Titanium vacancies in crystals that contain oxygen: defect formation energy, maximum shift of a host atom and outward shift of the neighbours

The following 10 titanium vacancies in crystals that contain oxygen were calculated with MACE-MPA-0 in MACE 0.3.16, and the table reports their defect formation energy, maximum shift of a host atom and outward shift of the neighbours.

```
crystal,crystal structure,defect,defect formation energy (eV),max. shift of a host atom (Å),mean outward shift of neighbours (Å)
SrTiO3,cubic perovskite,"Ti vacancy, cell of 34 atoms",14.28,0.18,0.10
TiNbO4,I-4m2,"Ti vacancy, cell of 29 atoms",2.83,0.22,0.17
TiTaO4,Cmmm,"Ti vacancy, cell of 23 atoms",3.41,0.22,0.17
TiO2,P4_2/mnm,"Ti vacancy, −1% biaxial strain in the (001) plane, cell of 47 atoms",3.65,0.23,0.13
BaSrTi2O6,Pmm2,"Ti vacancy, cell of 29 atoms",13.85,0.31,0.14
Ba2SrTi3O9,P4mm,"Ti vacancy (site 2 of 3), cell of 29 atoms",13.71,0.38,0.13
Ti4PbP6O24,R-3,"Ti vacancy (site 2 of 2), cell of 34 atoms",16.16,0.77,0.33
SrTi2PbO6,Pmm2,"Ti vacancy, cell of 29 atoms",12.63,1.07,0.31
Ti3NbO8,Pmm2,"Ti vacancy (site 1 of 3), cell of 23 atoms",9.45,1.23,0.33
HfTiO4,Pmn2_1,"Ti vacancy, cell of 23 atoms",14.93,1.25,0.43
```

The maximum shift of a host atom is largest for the Ti vacancy in HfTiO4 and smallest for the Ti vacancy in SrTiO3, with values of 1.25 Å and 0.18 Å respectively. In general, the outward shift of the neighbours rises with the maximum shift of a host atom, though not in every case. The trend does not hold for the Ti vacancy in Ba2SrTi3O9 and the Ti vacancy in TiNbO4. Although the maximum shift of a host atom of the Ti vacancy in Ba2SrTi3O9 is larger (0.38 Å compared with 0.22 Å), its outward shift of the neighbours of 0.13 Å is smaller than the 0.17 Å of the Ti vacancy in TiNbO4. The defect energies are for neutral defects, with atoms exchanged with the pure elements.